## Density, minimum direct gap and effective electron mass of crystals of space group I4/mmm that contain oxygen from calculation

Using VASP, we computed the density, minimum direct gap and effective electron mass of 6 crystals of space group I4/mmm that contain oxygen at the LAK level. The results are listed in the table.

| crystal | density (g/cm³) | minimum direct gap (eV) | electron mass (mₑ) |
|---|---|---|---|
| BaO2 | 5.5 | 2.8 | 0.58 |
| NaAgO | 4.6 | 1.7 | 0.58 |
| ZrPb2O4 | 8.3 | 2.4 | 0.43 |
| Sc2TeO2 | 4.9 | 2.1 | 1.37 |
| La2MgO4 | 6.3 | 3.1 | 0.57 |
| Bi2SeO2 | 9.0 | 1.7 | 0.20 |

Values of the density span the interval between 4.6 g/cm³, found for NaAgO, and 9.0 g/cm³, found for Bi2SeO2. For the majority of entries, a crystal whose effective electron mass is larger than that of another has a lower density. For Sc2TeO2 and NaAgO the trend is reversed: Sc2TeO2 has the larger effective electron mass of the two (1.37 mₑ against 0.58 mₑ), while its density is higher (4.9 g/cm³ against 4.6 g/cm³).